Calculation of minimum direct gaps for crystals of space group Cm

The table lists the minimum direct gaps of 9 crystals of space group Cm, as calculated at the rVV10 level with VASP. Prior to these calculations, the structures were relaxed with PBE+D3(BJ). The mean atomic mass was determined from the formula of each crystal, not from the calculations.

```
crystal    minimum direct gap (eV)  mean atomic mass (u)
WMoSe2S2                      1.36                 83.64
W2MoS6                        1.43                 72.89
W2MoSe2S4                     1.47                 83.31
AlCuI3Br                      0.79                 91.86
Hf2SeS3                       0.71                 88.69
Hf3SeS5                       0.83                 86.08
W4Te3Se5                      0.91                126.08
Mo2SeS3                       1.41                 61.18
CdSn5O6                       1.24                 66.83
```

The minimum direct gap and the mean atomic mass are found to change in opposite directions in most cases. Not every pair fits. For W2MoSe2S4 the minimum direct gap is 1.47 eV and the mean atomic mass is 83.31 u. For Mo2SeS3 they are 1.41 eV and 61.18 u. The mean atomic mass of W2MoSe2S4 is higher, although its minimum direct gap is larger. For W4Te3Se5 relative to Hf2SeS3, too, the tendency is not observed. With 0.91 eV against 0.71 eV, the minimum direct gap of W4Te3Se5 is larger, whereas its mean atomic mass of 126.08 u is higher than the value of 88.69 u found for Hf2SeS3. The 4 crystals that contain molybdenum have a mean minimum direct gap of 1.42 eV, while the mean for the others is 0.90 eV. The largest minimum direct gap in the table is found for W2MoSe2S4 (1.47 eV), and the smallest for Hf2SeS3 (0.71 eV).